## Computed band gap, minimum optical phonon frequency and density for a set of crystals that contain strontium

This table gives band gap, minimum optical phonon frequency and density for 14 crystals that contain strontium. The values are not measured. They were calculated with optB88-vdW, using SIESTA.

| crystal | structure | band gap (eV) | min. optical phonon at Γ (cm⁻¹) | density (g/cm³) |
|---|---|---|---|---|
| BaSrZr2O6 | Fm-3m | 3.17 | -138.92 | 5.7 |
| SrZnO2 | P4/mmm | 0.00 | -166.63 | 5.4 |
| BaSr3O4 | Pm-3m | 2.53 | 90.44 | 5.2 |
| KSrZrNbO6 | F-43m | 2.24 | -99.87 | 4.9 |
| K2SrSb2O7 | I4/mmm | 0.00 | 92.33 | 4.8 |
| BaSrF4 | R-3m | 6.56 | 80.23 | 4.7 |
| SrLiZrNbO6 | F-43m | 2.28 | -215.93 | 4.6 |
| Sr2NF | R-3m | 1.50 | 111.83 | 4.6 |
| SrCaF4 | R-3m | 6.86 | 115.59 | 3.8 |
| SrSi2 | P4_132 | 0.00 | 54.42 | 3.4 |
| NaSrAs | half-Heusler | 1.34 | 156.39 | 3.3 |
| SrCN2 | R-3m | 3.16 | 213.58 | 3.1 |
| SrSi2 | I4/mmm | 0.00 | 165.06 | 2.8 |
| NaSrP | half-Heusler | 1.64 | 172.63 | 2.7 |

There is no clear trend linking the band gap to the density in this set of crystals. The band gap of BaSrZr2O6 is 3.17 eV and that of SrCN2 is 3.16 eV, almost the same. Their densities, 5.7 g/cm³ and 3.1 g/cm³, differ clearly. Split the table in two groups. The 3 crystals that contain fluorine have a mean band gap of 4.97 eV, and all others have a mean of 1.49 eV. Negative values in the phonon table are the usual way of writing imaginary frequencies. Their presence means the structure, as given, is not a stable one.